### Estimated Vickers hardness, Poisson's ratio, bulk modulus and effective hole mass of crystals of three elements

The following table covers 7 crystals of three elements and gives their estimated Vickers hardness, Poisson's ratio, bulk modulus and effective hole mass as calculated with PBE+D3 in CP2K 2026.2.

\begin{tabular}{lrrrrr}
\hline
crystal & structure & estimated Vickers hardness (GPa) & Poisson's ratio & bulk modulus (GPa) & hole mass (mₑ) \\
\hline
Al2SbAs & P-4m2 & 5.1 & 0.26 & 59.38 & 0.2 \\
Al2AsP & R3m & 6.7 & 0.26 & 76.80 & 0.3 \\
Al3Sb2As & I-4m2 & 5.0 & 0.26 & 57.19 & 0.2 \\
Al3As2P & P3m1 & 6.5 & 0.26 & 74.31 & 0.3 \\
Al4SbAs3 & P-43m & 5.7 & 0.25 & 64.37 & 0.2 \\
Al4SbAs3 & Amm2 & 5.7 & 0.25 & 63.90 & 0.2 \\
GaBP2 & R3m & 12.3 & 0.20 & 106.56 & 0.3 \\
\hline
\end{tabular}

The bulk modulus and the estimated Vickers hardness mostly increase together across the table.